The band gap, effective electron mass and effective hole mass shown below were not measured but calculated, with PBE in VASP, for 8 crystals that contain arsenic.

```
crystal,band gap (eV),electron mass (mₑ),hole mass (mₑ)
Al2BAsN4 (Pm),1.3,0.97,1.3
Cr2BiAsO6 (R3),0.4,0.93,1.0
Al4SbAsP2 (Amm2),0.5,0.29,0.3
Al7Sb3As4 (R3m),0.5,0.09,0.2
Al4Ga2As4PN (C222),0.3,0.07,0.1
Al4Ga3As7 (R3m),0.8,0.06,0.1
Al3GaIn2As6 (Cm),0.5,0.04,0.1
Ga6As5P (Cm),0.4,0.02,0.1
```

There is a clear trend between the effective electron mass and the effective hole mass. On the whole, the crystals with a larger effective electron mass also show a larger effective hole mass.